The band gap and volume per atom of crystals that contain oxygen

Below you will find 11 crystals that contain oxygen. Their band gap and volume per atom were calculated with PBEsol, and Quantum ESPRESSO was the program used. The mean atomic mass in the table is not a calculated result. It follows directly from the chemical formula.

```
crystal,structure,band gap (eV),volume per atom (Å³),mean atomic mass (u)
Cu2PtO2,C2/c,0.000,12.2,71
VPbCO,P3m1,0.000,15.5,72
VOF,R-3m,0.788,9.5,29
MgZn3O4,Imm2,1.129,11.2,36
KHfTiBiO6,F-43m,1.229,12.6,57
SnSiO4,Pmmm,1.752,10.1,35
ScBiO3,R32,2.143,13.8,60
Mg2ZrSnO6,I4/m,2.199,12.1,35
Bi2O3,Pccn,2.205,17.5,93
Na8TiSiO8,P1,3.210,13.5,22
Rb2WO4,C2/m,4.601,20.1,60
```

As a general pattern, the mean atomic mass tends to be higher where the volume per atom is larger. Some crystals may not follow it. Exceptions do occur, such as Na8TiSiO8 compared with MgZn3O4. With 13.5 Å³ against 11.2 Å³, Na8TiSiO8 has the larger volume per atom, but its mean atomic mass (22 u) is lower than that of MgZn3O4 (36 u).

The largest volume per atom belongs to Rb2WO4, at 20.1 Å³. At the other end sits VOF, whose volume per atom of 9.5 Å³ is the smallest in the table. Even with almost the same volume per atom, 12.2 Å³ for Cu2PtO2 and 12.1 Å³ for Mg2ZrSnO6, these two crystals differ clearly in mean atomic mass, at 71 u and 35 u.